The volume per atom, density and density of states near the Fermi level shown here were calculated for 11 crystals that contain zirconium with GPAW at the LDA level. Mean atomic mass follows from the formula alone and is not a result of the calculations. With LDA, calculated volumes typically come out slightly small, and the densities correspondingly slightly high.

| crystal | structure | mean atomic mass (u) | volume per atom (Å³) | density (g/cm³) | DOS within 0.2 eV of the Fermi level (states/eV per atom) |
|---|---|---|---|---|---|
| YZrHf2 | Pmm2 | 134.28 | 22.73 | 9.81 | 0.8 |
| Zr3Ga3In2 | P-6m2 | 89.06 | 19.53 | 7.57 | 0.6 |
| ZrHfC | R3m | 93.91 | 15.94 | 9.78 | 0.5 |
| ZrZnIr4 | F-43m | 154.25 | 15.61 | 16.41 | 0.8 |
| ZrTiTa2Si4 | Pmm2 | 76.67 | 15.37 | 8.28 | 0.5 |
| ZrNbC | P2/m | 65.38 | 14.83 | 7.32 | 0.6 |
| ZrVSi2 | Pmn2_1 | 49.58 | 14.75 | 5.58 | 0.7 |
| ZrTi3Si4 | Pmmm | 43.40 | 14.65 | 4.92 | 0.6 |
| ZrHfB2 | P4/mmm | 72.83 | 13.73 | 8.81 | 0.6 |
| ZrRu2MoN2 | P4mm | 69.55 | 12.19 | 9.48 | 0.8 |
| ZrTiN2 | P-6m2 | 41.78 | 10.29 | 6.74 | 0.3 |

Most crystals with a larger volume per atom also have a higher mean atomic mass, with some exceptions. The trend does not always hold. Zr3Ga3In2 has a larger volume per atom than ZrZnIr4 (19.53 Å³ against 15.61 Å³), yet its mean atomic mass is lower: 89.06 u compared with 154.25 u. ZrNbC and ZrHfB2 also run against the trend. The volume per atom of ZrNbC is larger (14.83 Å³ against 13.73 Å³), but the mean atomic mass of ZrNbC, 65.38 u, is lower than the 72.83 u found for ZrHfB2.